### Calculated maximum shift of a host atom, defect formation energy and gap between filled and empty levels of selenium vacancies in crystals that contain sulfur

We calculated the maximum shift of a host atom, defect formation energy and gap between filled and empty levels of 7 selenium vacancies in crystals that contain sulfur with PBE+D3(BJ), using CP2K 2026.2, and collected the results in this table.

| crystal | crystal structure | defect | max. shift of a host atom (Å) | defect formation energy (eV) | gap between filled and empty levels (eV) |
|---|---|---|---|---|---|
| SnSeS | P3m1 | Se vacancy, +0.8% biaxial strain in the (0001) plane, cell of 26 atoms | 0.205 | 1.62 | 0.00 |
| Sn4Se3S5 | Cm | Se vacancy (site 2 of 2), cell of 23 atoms | 0.565 | 1.51 | 0.00 |
| Sn2Se3S | P3m1 | Se vacancy (site 2 of 3), cell of 23 atoms | 0.585 | 1.25 | 0.04 |
| Al4Se3S | P3m1 | Se vacancy (site 1 of 3), cell of 31 atoms | 0.235 | 3.30 | 0.74 |
| Sb8Se5S7 | Pm | Se vacancy (site 3 of 5), cell of 39 atoms | 0.533 | 1.62 | 0.80 |
| As4Se3S3 | – | Se vacancy (site 3 of 3), sheet, cell of 29 atoms | 0.412 | 1.29 | 0.99 |
| Sb2SeSI2 | P2_1/m | Se vacancy, cell of 23 atoms | 0.553 | 1.43 | 1.21 |

The maximum shift of a host atom and the defect formation energy mostly move in opposite directions, so a larger maximum shift of a host atom usually means a lower defect formation energy. Not every pair fits. The maximum shift of a host atom of the Se vacancy in Sn4Se3S5 is larger than that of the Se vacancy in As4Se3S3 (0.565 Å against 0.412 Å), and still the defect formation energy of the Se vacancy in Sn4Se3S5 is higher (1.51 eV against 1.29 eV). The largest maximum shift of a host atom in the table belongs to the Se vacancy in Sn2Se3S, at 0.585 Å, and the smallest maximum shift of a host atom belongs to the Se vacancy in SnSeS, at 0.205 Å. All defects here are neutral. Their energies refer to atoms exchanged with the pure elements.